## Formation energy and band gap for crystals of three elements

The following table gives formation energy and band gap for 9 crystals of three elements. These are calculated values, obtained with ABINIT 10.8.3 at the PBE level. The mean atomic mass column comes from the formula alone and involves no calculation.

| crystal | structure | formation energy (eV/atom) | band gap (eV) | mean atomic mass (u) |
|---|---|---|---|---|
| LuGaO3 | C2/m | -2.5463 | 2.973 | 58.5 |
| AlInO3 | Cm | -2.0856 | 1.927 | 38.0 |
| Ga5AsP4 | I-4 | -0.4122 | 1.288 | 54.7 |
| AlIn3O6 | Cm | -1.7374 | 0.985 | 46.7 |
| GaOs2P | P2_1 | -0.1019 | 0.241 | 120.3 |
| AlCo2Bi | P2_1 | 0.1524 | 0.000 | 88.5 |
| PdPtSi | P-43m | -0.6744 | 0.000 | 109.9 |
| In5As2N3 | I-4m2 | 0.1492 | 0.000 | 76.6 |
| InCoCu2 | P4/mmm | 0.1196 | 0.000 | 75.2 |

The formation energy ranges from -2.5463 eV/atom for LuGaO3 to 0.1524 eV/atom for AlCo2Bi. On the whole, crystals with a higher formation energy have a smaller band gap. GaOs2P and PdPtSi are an exception: the formation energy of GaOs2P is higher (-0.1019 eV/atom against -0.6744 eV/atom), but its band gap of 0.241 eV is larger than that of PdPtSi (0.000 eV). For the 3 entries that contain oxygen, the mean formation energy is -2.1231 eV/atom. The remaining entries have a mean of -0.1279 eV/atom.